Below are 11 single layers. We calculated their effective hole mass and minimum direct gap with PBEsol, using GPAW 26.7.0 with local orbitals.

```
crystal   hole mass (mₑ)  minimum direct gap (eV)
W2MoSe6             0.50                      1.6
PbS                 0.16                      1.6
GeS                 0.20                      1.4
NbAgCl6             1.47                      1.3
Ga5SbSe9            0.42                      1.2
W2MoTe6             0.48                      1.1
Sb4Se5S             0.74                      1.1
Sn3Se2S4            0.40                      1.0
Bi5SbSe9            0.77                      1.0
In5SbSe9            0.43                      0.9
Sn2TeSe             0.08                      0.6
```

Group the crystals by whether they contain selenium. The 7 that do have a mean minimum direct gap of 1.1 eV. Those that do not have a mean of 1.4 eV. Knowing the minimum direct gap of a crystal in this table does not help you guess its effective hole mass.